Here you find 9 crystals of space group P2_1/c with their electronic permittivity and effective hole mass, each calculated with PBE in VASP.

```
crystal,electronic relative permittivity,hole mass (mₑ)
TiO2,7.56,1.034
TiGeO4,6.26,1.814
ZnGeN2,5.96,0.590
ZrGeO4,5.05,1.941
YTaO4,4.95,3.522
HfO2,4.80,2.401
HfGeO4,4.76,1.874
Y2ZrCdO6,4.66,1.321
SiGeO4,3.93,1.341
```

The electronic permittivity and the effective hole mass show no clear relation in this table. Only one element changes in TiGeO4 1.814 mₑ, ZrGeO4 1.941 mₑ, HfGeO4 1.874 mₑ, moving down its group, yet the effective hole mass goes up at some steps and down at others. The effective hole mass ranges from 0.590 mₑ for ZnGeN2 up to 3.522 mₑ for YTaO4.